For 6 crystals of the WC type that contain nitrogen, the lattice parameter c and formation energy given here were obtained from calculations with SevenNet-l3i5, performed in SevenNet.

```
crystal,c (Å),formation energy (eV/atom)
WN,2.9088,-0.1244
MoN,2.8545,-0.3445
NbN,2.8984,-1.1080
TaN,2.9010,-1.1820
VN,2.6488,-1.1950
ScN,2.8267,-1.4715
```

A larger lattice parameter c is, for the most part, accompanied by a higher formation energy. A counterexample is provided by TaN and MoN. With a lattice parameter c of 2.9010 Å, TaN exceeds the 2.8545 Å of MoN in this respect, yet its formation energy is lower: −1.1820 eV/atom, as opposed to −0.3445 eV/atom for MoN.

In the series VN −1.1950 eV/atom, NbN −1.1080 eV/atom, TaN −1.1820 eV/atom, a single element is replaced by the next one down its group of the periodic table, but the formation energy neither rises nor falls consistently. WN and NbN have nearly the same lattice parameter c, 2.9088 Å and 2.8984 Å, yet their formation energies differ clearly, at −0.1244 eV/atom and −1.1080 eV/atom. The highest formation energy in the table belongs to WN, with −0.1244 eV/atom. The lowest formation energy is that of ScN, with −1.4715 eV/atom.